Volume per atom, lattice parameter c and formation energy of crystals with the wurtzite structure that contain silicon

Below you'll find volume per atom, lattice parameter c and formation energy for 6 crystals with the wurtzite structure that contain silicon. These are calculated values. I used UPET with PET-OMAD-S.

<table>
<tr><th>crystal</th><th>volume per atom (Å³)</th><th>c (Å)</th><th>formation energy (eV/atom)</th></tr>
<tr><td>SiGe</td><td>21.191</td><td>6.442</td><td>0.0148</td></tr>
<tr><td>IrSi</td><td>18.582</td><td>6.007</td><td>-0.0406</td></tr>
<tr><td>SiC</td><td>10.355</td><td>5.050</td><td>-0.2676</td></tr>
<tr><td>SiPb</td><td>29.519</td><td>7.204</td><td>0.4554</td></tr>
<tr><td>SiSn</td><td>26.880</td><td>6.961</td><td>0.1411</td></tr>
<tr><td>InSi</td><td>26.450</td><td>7.641</td><td>0.4788</td></tr>
</table>

The volume per atom ranges from 10.355 Å³ for SiC to 29.519 Å³ for SiPb. Crystals with a higher formation energy mostly have a larger volume per atom as well. It's a tendency, not a rule. InSi and SiPb go against this. InSi has the higher formation energy of the two (0.4788 eV/atom against 0.4554 eV/atom), but its volume per atom is smaller: 26.450 Å³ against 29.519 Å³. Look at SiGe 21.191 Å³, SiSn 26.880 Å³, SiPb 29.519 Å³. One element goes down its group, and the volume per atom goes up every time.